### Maximum shift of a host atom, defect formation energy and density of states near the Fermi level for a set of hydrogen interstitials

Listed below are the maximum shift of a host atom, defect formation energy and density of states near the Fermi level of 11 hydrogen interstitials. None of the values is taken from experiment: each was calculated with PBEsol, with GPAW used for the runs.

| crystal | crystal structure | defect | max. shift of a host atom (Å) | defect formation energy (eV) | DOS within 0.4 eV of the Fermi level (states/eV per atom) |
|---|---|---|---|---|---|
| Si5GeC2 | Amm2 | H interstitial, cell of 33 atoms | 1.26 | 0.823 | 0.2 |
| Ge5C | I-4m2 | H interstitial, cell of 31 atoms | 0.56 | -0.533 | 0.2 |
| Ge3Sn | R3m | H interstitial, cell of 29 atoms | 0.47 | 1.068 | 0.2 |
| InN | rock salt | H interstitial, cell of 33 atoms | 0.23 | 0.982 | 0.1 |
| TiTaMo2Si8 | C222 | H interstitial, cell of 25 atoms | 0.21 | 1.009 | 0.4 |
| Al7Mo | Pm-3 | H interstitial, cell of 33 atoms | 0.21 | -0.067 | 0.3 |
| MoSi2 | I4/mmm | H interstitial, cell of 28 atoms | 0.15 | 1.201 | 0.1 |
| HfTaC2 | R-3m | H interstitial, cell of 29 atoms | 0.11 | 1.508 | 0.3 |
| TiGa3 | I4/mmm | H interstitial, cell of 37 atoms | 0.10 | 0.413 | 0.3 |
| TiAl3 | I4/mmm | H interstitial, cell of 37 atoms | 0.06 | -0.004 | 0.4 |
| W2B | I4/mcm | H interstitial, cell of 25 atoms | 0.05 | 0.622 | 0.5 |

Of the crystals listed, the H interstitial in Si5GeC2 has the largest maximum shift of a host atom (1.26 Å), while the H interstitial in W2B has the smallest maximum shift of a host atom (0.05 Å). A tendency can be seen in the table: where the density of states near the Fermi level is higher, the maximum shift of a host atom is usually smaller. An exception to this is found in the H interstitial in Si5GeC2 and the H interstitial in InN. The density of states near the Fermi level of the H interstitial in Si5GeC2 is higher (0.2 states/eV per atom against 0.1 states/eV per atom), yet its maximum shift of a host atom is larger, at 1.26 Å compared with 0.23 Å. For the 3 crystals that contain germanium, the maximum shift of a host atom averages 0.76 Å. The remaining crystals average 0.14 Å. The defects are neutral, and their energies are given for atoms exchanged with the pure elements.